## Minimum direct gap and effective hole mass of crystals that contain scandium

This table gathers calculated values of minimum direct gap and effective hole mass for 9 crystals that contain scandium. The calculations used LDA and were run in CP2K. Structural relaxation was done separately, with PBEsol. The mean atomic mass is set by the formula, not by the calculations.

| crystal | minimum direct gap (eV) | hole mass (mₑ) | mean atomic mass (u) |
|---|---|---|---|
| YScInN3 (I4mm) | 0.52 | 0.38 | 48 |
| ScCu3S3 (R-3) | 1.08 | 0.37 | 47 |
| Sc2AlInS6 (R3) | 1.33 | 1.21 | 42 |
| ScGaInN3 (Cm) | 1.42 | 1.05 | 45 |
| YScGaN3 (P3m1) | 1.70 | 0.62 | 41 |
| ScAl2Ga3N6 (P3m1) | 2.65 | 0.81 | 33 |
| Sc2Al3BN6 (Cm) | 3.01 | 3.95 | 22 |
| ScAl2GaN4 (P-42m) | 3.42 | 2.63 | 28 |
| YScAl2O6 (P-3m1) | 4.21 | 1.13 | 28 |

Crystals with a higher mean atomic mass tend to have a smaller effective hole mass. For Sc2AlInS6 and ScAl2Ga3N6 the pattern is reversed: Sc2AlInS6 leads in mean atomic mass (42 u against 33 u), yet its effective hole mass is larger (1.21 mₑ against 0.81 mₑ). ScGaInN3 and YScGaN3 do not follow the tendency either, since ScGaInN3 has the higher mean atomic mass (45 u vs. 41 u) while its effective hole mass is larger than that of YScGaN3 (1.05 mₑ vs. 0.62 mₑ). In this set, the effective hole mass spans 0.37 mₑ (ScCu3S3) to 3.95 mₑ (Sc2Al3BN6). The mean effective hole mass comes to 1.95 mₑ across the 5 crystals that contain aluminium, and to 0.60 mₑ across the others.